Formation energy and volume per atom of crystals of space group R3m

The formation energy and volume per atom of 9 crystals of space group R3m are tabulated below. I obtained them from calculations with PBEsol, carried out in VASP. Mean atomic masses are taken from the formulas, not from the calculations.

| crystal | formation energy (eV/atom) | volume per atom (Å³) | mean atomic mass (u) |
|---|---|---|---|
| B12AsP | −0.224 | 8.93 | 16.8 |
| AlN | −1.506 | 10.48 | 20.5 |
| Al4AsN3 | −0.984 | 12.99 | 28.1 |
| CdSiN2 | −0.217 | 12.13 | 42.1 |
| Ba3TiMoO8 | −2.883 | 16.36 | 52.6 |
| Al2In3As4N | −0.136 | 23.34 | 71.2 |
| Ga6InAs7 | −0.282 | 23.46 | 75.5 |
| SrAg3AuSb2 | −0.307 | 22.42 | 121.7 |
| Pb5Se4S | −0.319 | 35.69 | 138.4 |

Volume per atom and mean atomic mass broadly move together. Most crystals with a larger volume per atom also have a higher mean atomic mass. An example against the trend: Al4AsN3 has a larger volume per atom than CdSiN2, 12.99 Å³ compared with 12.13 Å³, and still a lower mean atomic mass, 28.1 u compared with 42.1 u. No crystal in the table exceeds Pb5Se4S in volume per atom (35.69 Å³), and none falls below B12AsP (8.93 Å³).